We calculate formation energy and lattice parameter a for 16 crystals of space group P4/nmm that contain tin with PBE, running VASP, and list the results below.

```json
[
  {"crystal": "SrTiSnPbO6", "formation energy (eV/atom)": -2.242, "a (Å)": 5.726},
  {"crystal": "SnIBr", "formation energy (eV/atom)": -0.640, "a (Å)": 5.392},
  {"crystal": "LaNi2Sn2", "formation energy (eV/atom)": -0.566, "a (Å)": 4.491},
  {"crystal": "SrNiAuSn2", "formation energy (eV/atom)": -0.496, "a (Å)": 4.674},
  {"crystal": "TbNi2Sn2", "formation energy (eV/atom)": -0.492, "a (Å)": 4.374},
  {"crystal": "BaCoPtSn2", "formation energy (eV/atom)": -0.480, "a (Å)": 4.690},
  {"crystal": "LaCu2Sn2", "formation energy (eV/atom)": -0.469, "a (Å)": 4.524},
  {"crystal": "HoNi2Sn2", "formation energy (eV/atom)": -0.468, "a (Å)": 4.352},
  {"crystal": "SrNi2Sn2", "formation energy (eV/atom)": -0.403, "a (Å)": 4.503},
  {"crystal": "NdMnCuSn2", "formation energy (eV/atom)": -0.325, "a (Å)": 4.425},
  {"crystal": "DyMnCuSn2", "formation energy (eV/atom)": -0.251, "a (Å)": 4.338},
  {"crystal": "SrSnN2", "formation energy (eV/atom)": -0.244, "a (Å)": 4.017},
  {"crystal": "TmInCo2Sn", "formation energy (eV/atom)": -0.155, "a (Å)": 4.136},
  {"crystal": "TmMgMnSn2", "formation energy (eV/atom)": -0.139, "a (Å)": 4.367},
  {"crystal": "MnAlSn", "formation energy (eV/atom)": -0.081, "a (Å)": 4.119},
  {"crystal": "LiBe2GeSn", "formation energy (eV/atom)": 0.092, "a (Å)": 3.882}
]
```

The lattice parameter a and the formation energy tend to move in opposite directions: a larger lattice parameter a usually comes with a lower formation energy. Compare BaCoPtSn2 with LaNi2Sn2: the lattice parameter a of BaCoPtSn2 is larger (4.690 Å against 4.491 Å), and still its formation energy is higher, at -0.480 eV/atom against -0.566 eV/atom. The 4 crystals that contain strontium have a mean formation energy of -0.846 eV/atom. The others average -0.331 eV/atom. Calculations of this kind leave open whether every crystal here can be made. Some of them exist only on paper.